# Crystals that contain niobium: volume per atom and density of states near the Fermi level

For 11 crystals that contain niobium, the volume per atom and density of states near the Fermi level were calculated with r2SCAN in GPAW. The values are given below.

| crystal | volume per atom (Å³) | DOS within 0.2 eV of the Fermi level (states/eV per atom) |
|---|---|---|
| ZrNb2 (cubic Laves) | 20.1 | 1.87 |
| NbAlRhRu (P4mm) | 14.6 | 0.61 |
| TaNb2N3 (P-3m1) | 10.7 | 0.43 |
| NbIr (P4/mmm) | 15.9 | 0.78 |
| TiTaNb2Cu4 (P4mm) | 14.9 | 0.72 |
| TaNbN2 (Pmma) | 10.6 | 0.16 |
| Nb2CN (Imm2) | 11.1 | 0.50 |
| TiNbCN (R3m) | 10.4 | 0.34 |
| NbWC (P4/nmm) | 13.1 | 0.44 |
| TaNb2P3 (Immm) | 16.3 | 0.64 |
| ZrNbRe2 (C2/m) | 16.8 | 0.52 |

ZrNb2 has the largest volume per atom (20.1 Å³) and TiNbCN the smallest volume per atom (10.4 Å³). Where the volume per atom is larger, the density of states near the Fermi level is mostly higher too. ZrNbRe2 and TiTaNb2Cu4 run against this. ZrNbRe2 has the larger volume per atom (16.8 Å³ against 14.9 Å³), but its density of states near the Fermi level, 0.52 states/eV per atom, is lower than the 0.72 states/eV per atom of TiTaNb2Cu4. Averaged over the 4 crystals that contain nitrogen, the volume per atom is 10.7 Å³. Over the remaining crystals it is 16.0 Å³.